The values below are formation energy, volume per atom and density of 13 crystals of space group Cmmm, computed with r2SCAN as implemented in VASP 6.6.1. The mean atomic mass requires no calculation beyond the formula itself.

```
crystal      formation energy (eV/atom)  volume per atom (Å³)  mean atomic mass (u)  density (g/cm³)
VMnO4                           -2.3672                 9.552                 28.31              4.9
NbAl3C4                          0.1171                10.073                 27.74              4.6
Fe6Co5Ni                        -0.1789                11.401                 57.37              8.4
ZnCd2Co6Si3                     -0.1400                11.915                 60.67              8.5
Ca3MgO4                         -3.1027                12.790                 26.07              3.4
TaWSi4                          -0.3312                13.949                 79.52              9.5
WSi                              0.2582                14.313                105.96             12.3
NbMo                            -0.0855                16.666                 94.43              9.4
BiSbSeO2                        -1.0119                17.861                 88.34              8.2
LaCuPt4                         -0.7878                18.031                163.80             15.1
TaNb                             0.0025                18.076                136.93             12.6
Ga4Sb3As                         0.2467                22.159                 89.89              6.7
InAu3BiSb                       -0.0690                23.930                172.75             12.0
```

The largest volume per atom in the table belongs to InAu3BiSb (23.930 Å³), the smallest to VMnO4 (9.552 Å³). Most crystals with a higher mean atomic mass also show a larger volume per atom, although the pattern is not strict. The tendency does not hold for VMnO4 and Ca3MgO4. With 28.31 u against 26.07 u, VMnO4 leads in mean atomic mass, while its volume per atom of 9.552 Å³ is smaller than the 12.790 Å³ of Ca3MgO4. A mean volume per atom of 21.317 Å³ holds for the 3 crystals that contain antimony, and a mean of 13.677 Å³ for all others.